**Maximum atomic spin moments of crystals of space group Pmm2**

For this table we took 14 crystals of space group Pmm2 and ran PBE calculations in CP2K to get their maximum atomic spin moments. We did not relax the structures in these runs. That had been done beforehand with PBEsol. The mean atomic mass column came from the formulas, not from the calculations.

| crystal | mean atomic mass (u) | max. spin moment of an atom (μB) |
|---|---|---|
| Ni6CuAu5 | 116.7 | 0.422 |
| Al5Ni2IrRu | 60.6 | 0.000 |
| La4Mn3RuSi4 | 77.8 | 2.425 |
| AlCoCu4Ag2 | 69.5 | 0.000 |
| Ti2TaVO8 | 38.0 | 1.501 |
| KTiSeO | 45.5 | 1.144 |
| MgVPBr | 46.5 | 3.209 |
| ZrTiCr2N4 | 37.4 | 2.632 |
| Cr2AuBiO6 | 60.6 | 2.169 |
| MnFeNi5Pt | 74.9 | 3.569 |
| MnFeCoNi5 | 57.9 | 3.326 |
| ZrHfCr2N4 | 53.7 | 2.018 |
| Ta2CrWN4 | 81.7 | 2.167 |
| CoNiSi2 | 43.4 | 0.382 |

The maximum atomic spin moments and mean atomic masses in the table did not line up in any clear way. When we split the table, the 3 crystals that contain manganese averaged a maximum atomic spin moment of 3.107 μB and the rest one of 1.422 μB.